Calculated values of longitudinal speed of sound, transverse speed of sound and elastic constant C12 across crystals of space group I-4

For 13 crystals of space group I-4, we report the longitudinal speed of sound, transverse speed of sound and elastic constant C12 as obtained from calculations with MACE-MPA-0, run in MACE. Unlike the other columns, the mean atomic mass is not calculated in these runs. It is derived from the formula alone.

| crystal | longitudinal speed of sound (km/s) | mean atomic mass (u) | transverse speed of sound (km/s) | C12 (GPa) |
|---|---|---|---|---|
| SiGe5N8 | 7.76 | 36 | 4.273 | 149.85 |
| HfSi4C5 | 7.72 | 35 | 4.047 | 127.34 |
| SiGeSn2O8 | 6.43 | 39 | 2.807 | 202.70 |
| YAlIn2N4 | 5.84 | 50 | 2.932 | 104.05 |
| BPS4 | 5.15 | 28 | 3.003 | 6.39 |
| HfZn4SiO8 | 5.05 | 43 | 2.246 | 94.05 |
| AgSnBO4 | 4.55 | 43 | 1.935 | 72.35 |
| SiGeS4 | 4.09 | 38 | 2.441 | -0.37 |
| Ga4InSb4P | 3.98 | 91 | 2.204 | 31.89 |
| AlCd2CuSe4 | 3.78 | 79 | 1.839 | 43.98 |
| MgAg2SiSe4 | 3.70 | 73 | 1.660 | 42.23 |
| AlCuHg2Se4 | 3.35 | 101 | 1.649 | 43.20 |
| In2CdSe4 | 2.94 | 94 | 1.618 | 19.84 |

Looking at the elastic constant C12 and the longitudinal speed of sound side by side, the two tend to increase together: a higher elastic constant C12 mostly comes with a higher longitudinal speed of sound. An example that runs the other way is AlCd2CuSe4, whose elastic constant C12 of 43.98 GPa is higher than the 6.39 GPa of BPS4, while its longitudinal speed of sound, 3.78 km/s, is lower than the 5.15 km/s found for BPS4.